**Table of product of resistivity and mean free path, minimum optical phonon frequency and mean nearest-neighbour distance for crystals of two elements**

For 11 crystals of two elements, the product of resistivity and mean free path, minimum optical phonon frequency and mean nearest-neighbour distance were calculated with LDA, using VASP, and the results are collected in the following table.

```
crystal     structure  resistivity × mean free path (×10⁻¹⁶ Ω m²)  min. optical phonon at Γ (cm⁻¹)  mean nearest-neighbour distance (Å)
WSi2           I4/mmm                                        47.6                              266                                 2.58
LaH2         fluorite                                        16.5                              858                                 2.41
LuH2         fluorite                                        13.5                             1024                                 2.13
NiSi2        fluorite                                        12.7                              314                                 2.32
Mg2Sb    antifluorite                                         9.2                              172                                 2.94
CoSi2        fluorite                                         9.1                              345                                 2.29
NbW2           I4/mmm                                         9.0                              155                                 2.73
HfIr3      Cu3Au type                                         7.7                              138                                 2.76
VW               Cmmm                                         5.8                              224                                 2.60
TiW              Cmmm                                         4.9                              160                                 2.67
NiRu2           P-3m1                                         4.2                              111                                 2.57
```

The product of resistivity and mean free path ranges from 4.2 ×10⁻¹⁶ Ω m² for NiRu2 to 47.6 ×10⁻¹⁶ Ω m² for WSi2. On the whole, the crystals with the larger product of resistivity and mean free path are also those with the higher minimum optical phonon frequency.

Compare WSi2 with LuH2. The product of resistivity and mean free path is larger for WSi2 (47.6 ×10⁻¹⁶ Ω m², against 13.5 ×10⁻¹⁶ Ω m²), while the minimum optical phonon frequency of WSi2 is lower (266 cm⁻¹, against 1024 cm⁻¹). A mean product of resistivity and mean free path of 23.1 ×10⁻¹⁶ Ω m² is found for the 3 crystals that contain silicon, compared with 8.8 ×10⁻¹⁶ Ω m² for the rest.